The minimum direct gaps of crystals that contain aluminium

For 12 crystals that contain aluminium, the minimum direct gaps were computed with revPBE in FLEUR, and the results appear in the table. All crystal structures had been relaxed beforehand using PBEsol. The column of mean atomic masses derived from the formulas, not from the calculations.

| crystal | structure | minimum direct gap (eV) | mean atomic mass (u) |
|---|---|---|---|
| Al2SbP | P-4m2 | 0.68 | 52 |
| AlB2As3 | I-4m2 | 0.69 | 46 |
| Al2BAs3 | I-4m2 | 0.91 | 48 |
| Al2Ga3InN6 | P3m1 | 0.96 | 38 |
| Al3InN4 | P3m1 | 1.48 | 31 |
| Al2GaAsP2 | I-4m2 | 1.77 | 43 |
| Al2InAsP2 | I-4m2 | 1.83 | 51 |
| Al2GaInN4 | P4/mmm | 2.42 | 37 |
| AlBN2 | R-3m | 3.48 | 16 |
| AlGaB2N4 | P3m1 | 3.83 | 22 |
| LaYAl2O6 | R32 | 4.66 | 38 |
| Al2O3 | R-3c | 6.21 | 20 |

Broadly, the crystals with the larger minimum direct gaps were those with the lower mean atomic masses. A counterexample came from Al2InAsP2 and Al2Ga3InN6: with 1.83 eV the minimum direct gap of Al2InAsP2 was larger than the 0.96 eV of Al2Ga3InN6, but its mean atomic mass of 51 u was higher than 38 u.